Table of work function and density of states near the Fermi level for films with (10-10) faces

We ran PBEsol calculations in Quantum ESPRESSO for 17 films with (10-10) faces and report their work function and density of states near the Fermi level in the following table.

```
crystal             crystal structure                     film  work function (eV)  DOS within 0.2 eV of the Fermi level (states/eV per atom)
Y2In(10-10)                  P6_3/mmc                    9.2 Å               3.539                                                      0.964
Ni(10-10)                         hcp                   10.6 Å               5.080                                                      1.871
LiC6(10-10)                    P6/mmm                   14.9 Å               5.549                                                      0.243
ZrHf2CN2(10-10)                 P-3m1                   11.2 Å               3.782                                                      0.281
Al2Cu(10-10)                CdI2 type                   12.3 Å               4.131                                                      0.344
W3Mo3Si2Ge4(10-10)                  –   8 Å, Si at the surface               4.579                                                      0.706
Sc2In(10-10)                 P6_3/mmc                   17.3 Å               3.779                                                      1.129
TaSiC2(10-10)                  P6_3mc                   13.9 Å               4.800                                                      0.249
ScAuGe(10-10)                  P6_3mc                   14.9 Å               4.873                                                      0.410
LiTiS2(10-10)                   P-3m1                    8.8 Å               4.771                                                      0.439
TaCu(10-10)                      R-3m                    4.8 Å               4.335                                                      0.874
YMgTl(10-10)                    P-62m                    6.5 Å               3.275                                                      1.113
Zr3AsN2(10-10)                      –   8 Å, As at the surface               4.892                                                      0.490
FePd(10-10)                 NiAs type                    9.3 Å               4.875                                                      0.805
Y3Mg3Tl2Au(10-10)                   –  13 Å, Au at the surface               3.118                                                      0.482
Y3Mg3InTl2(10-10)                   –  13 Å, In at the surface               3.447                                                      0.682
Fe3Se2S(10-10)                      –   10 Å, S at the surface               5.205                                                      1.176
```

At the top of the range in work function sits LiC6(10-10) with 5.549 eV, and at the bottom Y3Mg3Tl2Au(10-10) with 3.118 eV. We see no clear connection between the density of states near the Fermi level and the work function among these crystals. Although the density of states near the Fermi level of Zr3AsN2(10-10) (0.490 states/eV per atom) is close to that of Y3Mg3Tl2Au(10-10) (0.482 states/eV per atom), their work function differs clearly, 4.892 eV for Zr3AsN2(10-10) and 3.118 eV for Y3Mg3Tl2Au(10-10).